Calculations with MACE-MPA-0 in MACE give the mean nearest-neighbour distance and maximum zone-centre phonon frequency without LO shift listed below for 12 crystals that contain lanthanum.

```json
[
  {"crystal": "La2AlFeO6", "structure": "R-3", "mean nearest-neighbour distance (Å)": 2.0362, "max. phonon at Γ, no LO shift (cm⁻¹)": 585.08},
  {"crystal": "LaAl2FeO6", "structure": "P4/mmm", "mean nearest-neighbour distance (Å)": 2.0172, "max. phonon at Γ, no LO shift (cm⁻¹)": 790.57},
  {"crystal": "NaLaGe2O6", "structure": "I-42m", "mean nearest-neighbour distance (Å)": 2.0352, "max. phonon at Γ, no LO shift (cm⁻¹)": 724.42},
  {"crystal": "LaGa2FeO6", "structure": "I-42m", "mean nearest-neighbour distance (Å)": 2.0385, "max. phonon at Γ, no LO shift (cm⁻¹)": 720.96},
  {"crystal": "SrLaInO4", "structure": "I4mm", "mean nearest-neighbour distance (Å)": 2.1824, "max. phonon at Γ, no LO shift (cm⁻¹)": 665.95},
  {"crystal": "La2AlBiO6", "structure": "P-6m2", "mean nearest-neighbour distance (Å)": 2.1584, "max. phonon at Γ, no LO shift (cm⁻¹)": 858.67},
  {"crystal": "LaLuAl2O6", "structure": "P4/mmm", "mean nearest-neighbour distance (Å)": 2.0104, "max. phonon at Γ, no LO shift (cm⁻¹)": 802.71},
  {"crystal": "LaSmCuO4", "structure": "I4mm", "mean nearest-neighbour distance (Å)": 2.1882, "max. phonon at Γ, no LO shift (cm⁻¹)": 482.43},
  {"crystal": "La2CrFeO6", "structure": "R-3", "mean nearest-neighbour distance (Å)": 2.0986, "max. phonon at Γ, no LO shift (cm⁻¹)": 560.61},
  {"crystal": "La2AlGaS6", "structure": "P4/mmm", "mean nearest-neighbour distance (Å)": 2.5307, "max. phonon at Γ, no LO shift (cm⁻¹)": 389.46},
  {"crystal": "LaScMn2O6", "structure": "P-3m1", "mean nearest-neighbour distance (Å)": 2.0163, "max. phonon at Γ, no LO shift (cm⁻¹)": 681.65},
  {"crystal": "La2O3", "structure": "P-3m1", "mean nearest-neighbour distance (Å)": 2.4411, "max. phonon at Γ, no LO shift (cm⁻¹)": 407.53}
]
```

Of all crystals listed, La2AlGaS6 has the largest mean nearest-neighbour distance (2.5307 Å), while LaLuAl2O6 has the smallest (2.0104 Å). On the whole, a higher maximum zone-centre phonon frequency without LO shift goes together with a smaller mean nearest-neighbour distance in this table. The tendency does not hold for every pair. For La2AlBiO6, the maximum zone-centre phonon frequency without LO shift is higher than for LaScMn2O6 (858.67 cm⁻¹ and 681.65 cm⁻¹), but the mean nearest-neighbour distance is larger (2.1584 Å and 2.0163 Å).